# Crystals that contain gallium and their elastic constant C33, entropy at 298 K and Young's modulus

The table lists elastic constant C33, entropy at 298 K and Young's modulus for 20 crystals that contain gallium. All values were calculated with PET-OMAD-S in UPET.

| crystal | C33 (GPa) | entropy at 298 K (J/(K·mol of atoms)) | Young's modulus (GPa) |
|---|---|---|---|
| Ga2InAs3 (I-4m2) | 87.4 | 36.0 | 77.8 |
| Ga2PN (R3m) | 240.5 | 22.7 | 143.5 |
| Ga3InP4 (I-42m) | 109.8 | 29.0 | 99.1 |
| YScGaN3 (P3m1) | 365.9 | 19.9 | 192.6 |
| Al2GaSbAs2 (I-4m2) | 87.1 | 32.0 | 82.0 |
| GaTlAsP (R3m) | 117.1 | 36.1 | 76.5 |
| Ga2O3 (R-3c) | 323.7 | 17.0 | 242.3 |
| CaGaSnH (P3m1) | 50.3 | 30.9 | 64.6 |
| Ga2SbP (P-4m2) | 91.7 | 32.9 | 86.4 |
| ScGaInN3 (P3m1) | 371.7 | 20.7 | 241.7 |
| Sc2GaInN4 (R-3m) | 368.0 | 19.3 | 230.4 |
| LiGaTe2 (I-42d) | 40.1 | 38.5 | 30.4 |
| Al2GaN3 (I4/mmm) | 391.6 | 13.5 | 441.9 |
| GaIn2P3 (P3m1) | 133.9 | 31.0 | 86.6 |
| Ga2CdS4 (I-4) | 56.6 | 30.7 | 56.8 |
| GaBSb2 (P-4m2) | 113.1 | 30.5 | 96.7 |
| Ga3AlAs4 (P-4m2) | 97.2 | 32.4 | 92.8 |
| Al2GaSb2As (I-4m2) | 80.3 | 33.6 | 75.6 |
| GaAl3N4 (I-42m) | 278.7 | 12.2 | 278.0 |
| GaCuSe2 (I-42d) | 88.4 | 36.9 | 72.5 |

The entropy at 298 K is highest for LiGaTe2 and lowest for GaAl3N4, at 38.5 J/(K·mol of atoms) and 12.2 J/(K·mol of atoms) respectively. As a rule, the entries with a higher entropy at 298 K are those with a lower Young's modulus. Compare Ga2InAs3 with Ga2CdS4. Ga2InAs3 has the higher entropy at 298 K, 36.0 J/(K·mol of atoms) against 30.7 J/(K·mol of atoms), and still its Young's modulus of 77.8 GPa is higher than the 56.8 GPa of Ga2CdS4. For the 6 entries that contain nitrogen, the mean entropy at 298 K comes to 18.1 J/(K·mol of atoms), while the rest come to 32.0 J/(K·mol of atoms).